Density, formation energy and mean nearest-neighbour distance across crystals that contain arsenic

The table below lists the density, formation energy and mean nearest-neighbour distance of 19 crystals that contain arsenic, all calculated with PBE+D3(BJ) in GPAW.

| crystal | structure | density (g/cm³) | formation energy (eV/atom) | mean nearest-neighbour distance (Å) |
|---|---|---|---|---|
| MgZnAsCl | P3m1 | 3.462 | -0.70 | 2.4641 |
| Bi4AsSe4Br | C2/m | 7.635 | -0.32 | 2.8885 |
| Ga4As3P | P-43m | 4.931 | -0.32 | 2.4238 |
| Al2Ga3As5 | Cm | 4.598 | -0.35 | 2.4594 |
| TaV2AsS6 | Cm | 4.897 | -0.81 | 2.2727 |
| AsPTeSe2 | Cm | 5.616 | -0.02 | 2.5172 |
| VAsBr | P3m1 | 5.841 | -0.35 | 2.5051 |
| AlAsSe2S2 | P-4 | 3.464 | -0.38 | 2.2902 |
| Al2Ga3As2P3 | Cm | 3.911 | -0.41 | 2.3818 |
| InAs | P4/nmm | 6.786 | 0.02 | 2.7952 |
| Al3SbAsP | Cm | 3.594 | -0.33 | 2.4310 |
| WAsBr | P3m1 | 9.646 | 0.06 | 2.5954 |
| GeSnAs2 | R3m | 4.877 | 0.12 | 2.5972 |
| As2Se3 | P2_1/c | 5.365 | -0.09 | 2.4400 |
| WAsBr | Pm | 9.241 | 0.00 | 2.5849 |
| As4Te3S3 | P2/m | 5.550 | -0.07 | 2.5832 |
| AlIn2Sb2As | P3m1 | 5.220 | -0.07 | 2.6780 |
| VAsO5 | P-1 | 3.250 | -1.50 | 1.6770 |
| AsSe | P-3m1 | 5.820 | -0.10 | 2.6393 |

Of all the entries, VAsO5 has the lowest formation energy (-1.50 eV/atom), while GeSnAs2 has the highest (0.12 eV/atom). Mean nearest-neighbour distance and formation energy broadly move in the same direction in this set: a larger mean nearest-neighbour distance tends to come with a higher formation energy. Bi4AsSe4Br and WAsBr (Pm) go against the trend. The mean nearest-neighbour distance is larger for Bi4AsSe4Br (2.8885 Å versus 2.5849 Å), but the formation energy of Bi4AsSe4Br (-0.32 eV/atom) is lower than that of WAsBr (Pm) (0.00 eV/atom). MgZnAsCl and Ga4As3P are also an exception. The mean nearest-neighbour distance of MgZnAsCl (2.4641 Å) is larger than that of Ga4As3P (2.4238 Å), and still the formation energy of MgZnAsCl (-0.70 eV/atom) is lower than the -0.32 eV/atom of Ga4As3P. If you take the 3 entries that contain vanadium, their formation energy averages -0.89 eV/atom. For the others the average is -0.18 eV/atom. Whether every one of these crystals can be made is a separate question that these calculations do not answer. Some exist only on paper.